Results for crystals that contain niobium: degree of spin polarisation near the Fermi level, density and volume per atom

This table holds calculated degree of spin polarisation near the Fermi level, density and volume per atom for 11 crystals that contain niobium. The calculations were done in VASP 6.6.1 at the PBE level.

\begin{tabular}{lrrr}
\hline
crystal & degree of spin polarisation (\%) & density (g/cm³) & volume per atom (Å³) \\
\hline
Ca2NbFeO6 (Pmm2) & 43.19 & 4.3 & 12.49 \\
Ca2NbFeO6 (Amm2) & 45.86 & 4.4 & 12.27 \\
NbMnO4 (I-4m2) & 80.88 & 4.7 & 12.35 \\
NbMoO4 (I-4m2) & 49.94 & 5.3 & 13.17 \\
Li2NbOsO6 (R3) & 43.80 & 6.2 & 10.58 \\
NbMn2Al (Heusler) & 97.16 & 7.1 & 13.46 \\
ScNbFe4 (F-43m) & 14.93 & 7.4 & 13.60 \\
Nb2Ni3Ag (R-3m) & 7.64 & 9.1 & 14.27 \\
NbCo2 (cubic Laves) & 1.58 & 9.2 & 12.63 \\
Nb3CoAgMo3 (R3) & 10.47 & 9.4 & 16.21 \\
Ta2NbV2CrC4 (Pm) & 4.74 & 9.5 & 11.46 \\
\hline
\end{tabular}

The highest degree of spin polarisation near the Fermi level in the table belongs to NbMn2Al, at 97.16 %. The lowest belongs to NbCo2, at 1.58 %. As a rule, the degree of spin polarisation near the Fermi level is lower where the density is higher, though the rule is not strict.

Compare NbMn2Al with Ca2NbFeO6 (Pmm2). The density of NbMn2Al is higher (7.1 g/cm³ against 4.3 g/cm³), while its degree of spin polarisation near the Fermi level is higher (97.16 % against 43.19 %), contrary to the tendency. The 5 crystals that contain oxygen have a mean degree of spin polarisation near the Fermi level of 52.73 %. For the others, the mean is 22.75 %.